The ionisation energy and band gap below are computed values. We got them with PBE in VASP, for 6 films with (010) faces that contain tin.

\begin{tabular}{lrrrr}
\hline
crystal & crystal structure & film & ionisation energy (eV) & band gap (eV) \\
\hline
Si2GeSn3(010) & Imm2 & 8.6 Å, H-capped & 4.3 & 0.187 \\
Si2Sn(010) & Imm2 & 18.6 Å, H-capped & 4.4 & 0.491 \\
GeSn(010) & Imm2 & 6.6 Å, H-capped & 4.6 & 0.790 \\
BaAg2SnSe4(010) & I222 & 3.9 Å & 5.7 & 1.772 \\
SnO2(010) & – & 12 Å, O at the surface & 7.3 & 0.910 \\
GeSnO4(010) & Pmn2\_1 & 9.3 Å & 8.1 & 1.464 \\
\hline
\end{tabular}

For the band gap, the two ends are BaAg2SnSe4(010) at 1.772 eV and Si2GeSn3(010) at 0.187 eV. Now compare the ionisation energy with the band gap. A higher ionisation energy mostly comes with a larger band gap. Here's an exception. The ionisation energy of SnO2(010), 7.3 eV, is higher than the 5.7 eV of BaAg2SnSe4(010). Even so, the band gap of SnO2(010) is smaller: 0.910 eV, where BaAg2SnSe4(010) has 1.772 eV.